## Table of minimum direct gaps for crystals that contain bismuth

For 7 crystals that contain bismuth, the table gives the minimum direct gaps as calculated in SIESTA 5.4.2 at the PBEsol level. All structures had been relaxed beforehand with r2SCAN. The mean atomic mass is not a calculated result. It follows directly from the formula.

```
crystal    structure  mean atomic mass (u)  minimum direct gap (eV)
LaAlBi2O6     Pmn2_1                    68                      2.1
NaTi2BiO6         R3                    42                      2.8
TaBiO4         P-4m2                    76                      1.3
LaAl2BiO6      P-3m1                    50                      2.5
KSn2BiO6      P4/mmm                    58                      2.2
NaBiO3           R-3                    56                      1.4
NbPb2BiO6       Pmm2                    81                      1.7
```

NaTi2BiO6 has the largest minimum direct gap in the table, 2.8 eV, and TaBiO4 has the smallest minimum direct gap, 1.3 eV. Crystals with a larger minimum direct gap mostly have a lower mean atomic mass. The tendency does not hold for LaAlBi2O6 and NaBiO3. Although LaAlBi2O6 has a larger minimum direct gap (2.1 eV against 1.4 eV), its mean atomic mass of 68 u is higher than the 56 u of NaBiO3.